# The volume per atom and density of crystals of space group Cm

For 12 crystals of space group Cm, the table gives the volume per atom and density as PET-MAD-S 1.6 calculations in UPET 0.3.1 yield them. The calculations play no part in the mean atomic mass, which the formula already gives.

```json
[
  {"crystal": "Sr2Pd3PtAs4", "volume per atom (Å³)": 20.19, "density (g/cm³)": 8.13, "mean atomic mass (u)": 98.9},
  {"crystal": "TaV3B4", "volume per atom (Å³)": 9.63, "density (g/cm³)": 8.13, "mean atomic mass (u)": 47.1},
  {"crystal": "Ge5Sn3", "volume per atom (Å³)": 27.79, "density (g/cm³)": 5.37, "mean atomic mass (u)": 89.9},
  {"crystal": "Ta3VO10", "volume per atom (Å³)": 16.92, "density (g/cm³)": 5.28, "mean atomic mass (u)": 53.8},
  {"crystal": "ZnAl", "volume per atom (Å³)": 15.30, "density (g/cm³)": 5.01, "mean atomic mass (u)": 46.2},
  {"crystal": "LiSbSe2", "volume per atom (Å³)": 24.40, "density (g/cm³)": 4.88, "mean atomic mass (u)": 71.7},
  {"crystal": "Al3Ga2InAs6", "volume per atom (Å³)": 23.73, "density (g/cm³)": 4.58, "mean atomic mass (u)": 65.4},
  {"crystal": "Al5InAs2N4", "volume per atom (Å³)": 14.61, "density (g/cm³)": 4.31, "mean atomic mass (u)": 38.0},
  {"crystal": "ZrSi4Ge4C", "volume per atom (Å³)": 19.69, "density (g/cm³)": 4.27, "mean atomic mass (u)": 50.6},
  {"crystal": "Si3Ge2C", "volume per atom (Å³)": 17.04, "density (g/cm³)": 3.92, "mean atomic mass (u)": 40.3},
  {"crystal": "Al3GaPN3", "volume per atom (Å³)": 12.66, "density (g/cm³)": 3.67, "mean atomic mass (u)": 28.0},
  {"crystal": "Al4Se2SI", "volume per atom (Å³)": 30.24, "density (g/cm³)": 2.92, "mean atomic mass (u)": 53.1}
]
```

At the top of the range in volume per atom stands Al4Se2SI with 30.24 Å³. At the bottom stands TaV3B4 with 9.63 Å³. The volume per atom and the mean atomic mass mostly rise together in this table. Compare Al4Se2SI with Sr2Pd3PtAs4: the volume per atom of Al4Se2SI, 30.24 Å³, exceeds that of Sr2Pd3PtAs4, 20.19 Å³, yet the mean atomic mass of Al4Se2SI, 53.1 u, is lower than the 98.9 u of Sr2Pd3PtAs4. Another pair runs against the tendency. Although Al5InAs2N4 shows the larger volume per atom (14.61 Å³, compared with 9.63 Å³ for TaV3B4), its mean atomic mass of 38.0 u is lower than that of TaV3B4 (47.1 u).

Whether all of these crystals can be made is a question that calculations of this kind do not answer, and some of them exist only on paper.